### Calculated minimum direct gaps for crystals of space group R3m

The following minimum direct gaps of 13 crystals of space group R3m were calculated with CP2K 2026.2 at the LDA level. Structures used here come from an earlier relaxation with r2SCAN. The mean atomic mass needs no calculation of the crystal and is derived from the formula alone.

| crystal | minimum direct gap (eV) | mean atomic mass (u) |
|---|---|---|
| MgHgTe2 | 0.23 | 120.0 |
| Ga4CdAs4S | 0.18 | 72.3 |
| Al3Ga2As5 | 0.87 | 59.5 |
| Ga3In2N5 | 0.21 | 50.9 |
| In5B2N7 | 0.15 | 49.6 |
| Al7As6P | 1.90 | 47.8 |
| Na3SbSeS3 | 1.57 | 45.7 |
| Sc2Ga2InN5 | 1.12 | 41.4 |
| ScZn3InO6 | 1.04 | 41.1 |
| ZrSi3GeSnN8 | 0.99 | 34.2 |
| ScGe3H3O6 | 2.28 | 27.8 |
| Sc5B2N7 | 1.88 | 24.6 |
| Al2B3P5 | 1.25 | 24.1 |

ScGe3H3O6 has the largest minimum direct gap in the table (2.28 eV), and In5B2N7 has the smallest minimum direct gap (0.15 eV). Where the mean atomic mass is higher, the minimum direct gap is mostly smaller. The tendency does not hold for Al7As6P and ZrSi3GeSnN8. With a higher mean atomic mass (47.8 u against 34.2 u), Al7As6P still has a larger minimum direct gap (1.90 eV against 0.99 eV). MgHgTe2 is also an exception: its mean atomic mass of 120.0 u is higher than the 49.6 u of In5B2N7, yet its minimum direct gap of 0.23 eV is larger than that of In5B2N7 (0.15 eV).